## Table of minimum direct gap, electron affinity and ionisation energy: films that contain indium

The table lists minimum direct gap, electron affinity and ionisation energy for 6 films that contain indium, calculated with WC in GPAW 26.7.0. Structural relaxation used a different method, r2SCAN.

```
crystal         crystal structure    film  minimum direct gap (eV)  electron affinity (eV)  ionisation energy (eV)
Ga3In2Sb5(100)               Imm2   8.9 Å                      0.8                   3.796                     4.5
InSb(11-20)              wurtzite   4.6 Å                      1.4                   3.477                     4.9
GaIn2P3(010)                 Imm2  18.2 Å                      1.0                   4.038                     5.0
GaInAsN(11-20)               P3m1   3.8 Å                      2.0                   3.396                     5.3
GaInP2(11-20)                P3m1  10.0 Å                      1.5                   3.926                     5.3
AlInAsP(100)               Pmn2_1   4.1 Å                      1.8                   3.772                     5.6
```

Crystals with a larger minimum direct gap mostly have a higher ionisation energy as well. Compare InSb(11-20) with GaIn2P3(010). With 1.4 eV, InSb(11-20) has the larger minimum direct gap (against 1.0 eV), yet its ionisation energy of 4.9 eV is lower than the 5.0 eV of GaIn2P3(010). The largest minimum direct gap belongs to GaInAsN(11-20) (2.0 eV), the smallest to Ga3In2Sb5(100) (0.8 eV).